This table holds calculated values of the mean nearest-neighbour distance and density for 10 crystals that contain germanium, obtained with rev-vdW-DF2 in Quantum ESPRESSO. The mean atomic mass in the table is not a result of the calculations but follows from the formula.

\begin{tabular}{lrrr}
\hline
crystal & mean nearest-neighbour distance (Å) & density (g/cm³) & mean atomic mass (u) \\
\hline
Si2GeC3 (P3m1) & 1.84 & 3.9 & 27.47 \\
Si3GeC4 (Pmm2) & 1.88 & 3.7 & 25.62 \\
TiGeO3 (R-3) & 1.96 & 4.0 & 33.70 \\
Si4GeC3 (P6\_3mc) & 1.96 & 3.5 & 27.63 \\
GeP (C2/m) & 2.37 & 4.2 & 51.80 \\
GeSnSeS (Pmn2\_1) & 2.61 & 5.2 & 75.59 \\
GeAs2Te2S2 (R3m) & 2.70 & 5.4 & 77.40 \\
GeBiSbSe4 (R3m) & 2.81 & 6.4 & 102.75 \\
ScGaGe2Te5 (P3m1) & 2.84 & 5.9 & 99.77 \\
YInGe2Te5 (P3m1) & 2.95 & 6.0 & 109.67 \\
\hline
\end{tabular}

The mean nearest-neighbour distance is largest for YInGe2Te5, at 2.95 Å, and smallest for Si2GeC3, at 1.84 Å. The table shows a general tendency for the mean atomic mass to increase along with the mean nearest-neighbour distance, although not in every case. Compared with Si2GeC3, Si3GeC4 has a larger mean nearest-neighbour distance, 1.88 Å against 1.84 Å, but a mean atomic mass that is lower, 25.62 u against 27.47 u.